## Shear modulus and bulk modulus in a set of crystals that contain cadmium

The shear modulus and bulk modulus shown for the following 12 crystals that contain cadmium were obtained by calculation, with MACE-MPA-0 as the method and MACE 0.3.16 as the code.

| crystal | structure | shear modulus (GPa) | bulk modulus (GPa) |
|---|---|---|---|
| MgCdTe2 | I-42d | 12 | 33 |
| Mg2CdPb | Pmm2 | 8 | 36 |
| PrMg2Cd | Heusler | 28 | 42 |
| Mn2ZnCdSe4 | Pm | 15 | 45 |
| Cd4HgSe2S3 | R3m | 13 | 45 |
| BaCdPt | P-6m2 | 12 | 46 |
| CaCdPtSn | Amm2 | 25 | 62 |
| MgZnCdSe3 | P3m1 | 27 | 64 |
| MgCdSn2O6 | Cm | 27 | 66 |
| TiCdNiCu | P4mm | 40 | 103 |
| Ca2Mg2CdO5 | Immm | 78 | 123 |
| MgZn2CdO4 | I4/mmm | 61 | 150 |

Crystals with a higher bulk modulus tend to have a higher shear modulus as well. Compare BaCdPt with PrMg2Cd: the bulk modulus is 46 GPa for BaCdPt and 42 GPa for PrMg2Cd, so BaCdPt has the higher bulk modulus. Its shear modulus, however, is lower, 12 GPa against 28 GPa. The shear modulus ranges from 8 GPa for Mg2CdPb to 78 GPa for Ca2Mg2CdO5.